Crystals of three elements: density, formation energy and mean nearest-neighbour distance

For 13 crystals of three elements, the table gives the density, formation energy and mean nearest-neighbour distance as calculated with PBE in VASP 6.6.1. Mean atomic masses come straight from the formula, not from the calculations.

```
crystal            mean atomic mass (u)  density (g/cm³)  formation energy (eV/atom)  mean nearest-neighbour distance (Å)
NaHO (Pbcm)                       13.33            2.200                       -1.32                                1.440
CoNiRu (I4mm)                     72.90           10.201                        0.14                                2.516
HfTi3Si4 (P2_1/m)                 54.30            5.811                       -0.77                                2.513
ZnCdO2 (P-6m2)                    52.45            6.129                       -1.08                                2.157
Ni3CuBi2 (P-6m2)                 109.60           11.026                        0.27                                2.668
InCu2Ag3 (P-6m2)                  94.25            9.195                        0.12                                2.768
FeCoPd (I4mm)                     73.73            9.453                        0.02                                2.488
LiMg2Hg (Heusler)                 64.03            5.452                       -0.27                                2.937
TiTaRu2 (P2/m)                   107.74           11.309                       -0.17                                2.659
Rb2Sn2O5 (P4/mmm)                 54.26            5.311                       -1.45                                2.247
WMoO6 (Cmcm)                      46.97            5.397                       -2.05                                1.824
Ni4Si3Ge (R3)                     48.96            6.786                       -0.33                                2.384
TiNb3Ir8 (P-4m2)                 155.36           15.951                       -0.27                                2.725
```

In most cases, a crystal with a higher mean atomic mass also has a higher density. Compare LiMg2Hg with Ni4Si3Ge. The mean atomic mass of LiMg2Hg is higher (64.03 u against 48.96 u), while its density is lower (5.452 g/cm³ against 6.786 g/cm³). For LiMg2Hg, the mean atomic mass is higher than for Ni4Si3Ge, yet the density is lower. This comes from the room each atom takes up, 19.5 Å³ against 12.0 Å³. With density equal to mean atomic mass over volume per atom, the volume wins.